Bulk modulus and elastic constant C13 for a set of crystals that contain bismuth

The bulk modulus and elastic constant C13 listed here for 10 crystals that contain bismuth are calculated values. We obtained them with PET-MAD-S 1.6 in UPET 0.3.1. Calculations of this kind do not tell us whether all of these crystals can actually be made. Some of them exist only on paper.

| crystal | structure | bulk modulus (GPa) | C13 (GPa) |
|---|---|---|---|
| K6BiSb | P-6m2 | 12 | 4 |
| Na6BiAs | P-6m2 | 20 | 5 |
| GaIn4Bi5 | R3m | 35 | 20 |
| AlIn2Bi3 | P3m1 | 38 | 20 |
| TlBiTeSe | R3m | 30 | 22 |
| MgSn2Bi2 | R-3m | 40 | 29 |
| Ga2InBi2P | P3m1 | 44 | 29 |
| GeBi2Te2Se2 | R3m | 36 | 30 |
| Al8Bi4AsP3 | R3m | 56 | 32 |
| AuPdSnBi | P3m1 | 77 | 66 |

The highest elastic constant C13 here is that of AuPdSnBi, 66 GPa, and the lowest is that of K6BiSb, 4 GPa. Across the table, a higher bulk modulus tends to go with a higher elastic constant C13. Compare AlIn2Bi3 with TlBiTeSe. Although AlIn2Bi3 has the higher bulk modulus (38 GPa, against 30 GPa), its elastic constant C13 of 20 GPa is lower than the 22 GPa of TlBiTeSe.